Calculated formation energy, density and volume per atom of crystals that contain mercury

The values in the table were not taken from experiment but calculated with PBEsol in Quantum ESPRESSO: they gave the formation energy, density and volume per atom of 21 crystals that contain mercury. Only the mean atomic mass was independent of the calculations, being fixed by the formula of each crystal.

| crystal | structure | formation energy (eV/atom) | density (g/cm³) | mean atomic mass (u) | volume per atom (Å³) |
|---|---|---|---|---|---|
| Ba2CdHgTe4 | Pmn2_1 | −0.983 | 6.3 | 137.26 | 36.361 |
| CdHg2Te3 | Imm2 | −0.201 | 7.2 | 149.40 | 34.620 |
| Mg3Hg3Te4Se2 | P3m1 | −0.554 | 5.9 | 111.92 | 31.655 |
| Hg3TeSe2 | P3m1 | −0.156 | 8.0 | 147.89 | 30.828 |
| Hg4Te2SeS | Aem2 | −0.141 | 7.9 | 146.07 | 30.725 |
| MgHg4Te2Se3 | R3m | −0.328 | 7.1 | 131.88 | 30.706 |
| Hg6Se5S | P3m1 | −0.181 | 8.0 | 135.87 | 28.352 |
| HgN2 | C2/m | 0.107 | 5.1 | 76.20 | 25.039 |
| Mg5Hg2TeS6 | R3m | −0.952 | 4.0 | 60.19 | 24.716 |
| MgCd2HgS4 | I-42m | −0.711 | 4.9 | 72.24 | 24.346 |
| K2HgBiF6 | Fm-3m | −2.163 | 4.8 | 60.18 | 21.034 |
| HgPt2Se3 | P-3m1 | −0.372 | 11.1 | 137.94 | 20.657 |
| Cu2HgGeS4 | Ama2 | −0.251 | 5.6 | 66.07 | 19.762 |
| Zr3Nb3Hg2 | R-3 | −0.104 | 10.2 | 119.20 | 19.416 |
| Ba2In2HgO6 | R-3m | −1.449 | 6.4 | 72.81 | 18.949 |
| ZrHgSeO2 | P4/mmm | −1.673 | 7.3 | 80.56 | 18.408 |
| Hg3PClO4 | P2_13 | −1.190 | 8.4 | 81.35 | 16.061 |
| MgZnCd2Hg2O6 | Cm | −1.070 | 7.5 | 67.64 | 15.015 |
| AlGaHg2O4 | P-3m1 | −1.549 | 9.3 | 70.24 | 12.546 |
| NaHgH3 | cubic perovskite | 0.082 | 6.2 | 45.32 | 12.214 |
| ZrHgH6 | R-3m | 0.048 | 7.5 | 37.23 | 8.243 |

Crystals with a larger volume per atom mostly had a higher mean atomic mass as well, though the tendency was not strict. This did not hold for Mg5Hg2TeS6 and Hg3PClO4. Although the volume per atom was larger for Mg5Hg2TeS6 (24.716 Å³) than for Hg3PClO4 (16.061 Å³), the mean atomic mass of Mg5Hg2TeS6 (60.19 u) was lower than that of Hg3PClO4 (81.35 u).

We also recorded an exception for Mg3Hg3Te4Se2 against HgPt2Se3. With volume per atom values of 31.655 Å³ and 20.657 Å³, Mg3Hg3Te4Se2 was the one with the larger volume per atom, but its mean atomic mass (111.92 u) was lower than that of HgPt2Se3 (137.94 u). The 7 crystals that contain tellurium had a mean volume per atom of 31.373 Å³, against 18.574 Å³ for the rest. The crystals Cu2HgGeS4 and Zr3Nb3Hg2 had nearly the same volume per atom, 19.762 Å³ and 19.416 Å³, but clearly different mean atomic masses, 66.07 u and 119.20 u.